The table lists 8 crystals that contain bromine with their effective hole mass and volume per atom. All values were calculated with WC in SIESTA.

\begin{tabular}{lrr}
\hline
crystal & hole mass (mₑ) & volume per atom (Å³) \\
\hline
Cs2GeSnBr6 (P4/m) & 0.06 & 35.76 \\
Sr2H2BrCl (P4mm) & 0.80 & 20.06 \\
Na3I2Br (P-3m1) & 0.82 & 30.94 \\
BaBrF (P4/nmm) & 1.03 & 24.08 \\
K3I2Br (P-3m1) & 1.15 & 40.68 \\
Sr2Br2O (Cmmm) & 1.32 & 25.37 \\
MgPb2Br6 (P-3m1) & 1.36 & 30.36 \\
Cs2BrF (Heusler) & 2.20 & 31.55 \\
\hline
\end{tabular}

At the top of the range in volume per atom is K3I2Br, with 40.68 Å³. At the bottom is Sr2H2BrCl, with 20.06 Å³. No clear link between the volume per atom and the effective hole mass appears in these results. A similar volume per atom does not mean a similar effective hole mass. Na3I2Br has 30.94 Å³ and Cs2BrF has 31.55 Å³, but their effective hole masses are 0.82 mₑ and 2.20 mₑ.